### Films that contain phosphorus compared by ionisation energy, band gap and electron affinity

The table lists ionisation energy, band gap and electron affinity for 7 films that contain phosphorus, calculated with HSE06@PBE in GPAW 26.7.0. The calculations use structures relaxed previously with PBE.

| crystal | crystal structure | film | ionisation energy (eV) | band gap (eV) | electron affinity (eV) |
|---|---|---|---|---|---|
| Ga2InP3(110) | Cmc2_1 | 3.9 Å | 6.1 | 2.9 | 3.22 |
| Al3GaAs3P(010) | Cm | 4.0 Å | 6.1 | 2.6 | 3.44 |
| Ga2AsP(11-20) | P3m1 | 5.9 Å | 5.8 | 1.6 | 4.27 |
| AlGa2AsP2(11-20) | P3m1 | 5.9 Å | 5.8 | 1.1 | 4.69 |
| AlGa5P6(010) | Cm | 17.5 Å | 5.8 | 1.8 | 4.02 |
| Ga3In2P5(010) | Cm | 8.0 Å | 5.7 | 2.0 | 3.72 |
| Al2GaP2N(100) | I-4m2 | 5.5 Å | 5.4 | 0.9 | 4.44 |

On the whole, the electron affinity is smaller for crystals whose band gap is larger. An exception: AlGa2AsP2(11-20) has a larger band gap than Al2GaP2N(100) (1.1 eV against 0.9 eV), yet its electron affinity is larger (4.69 eV against 4.44 eV).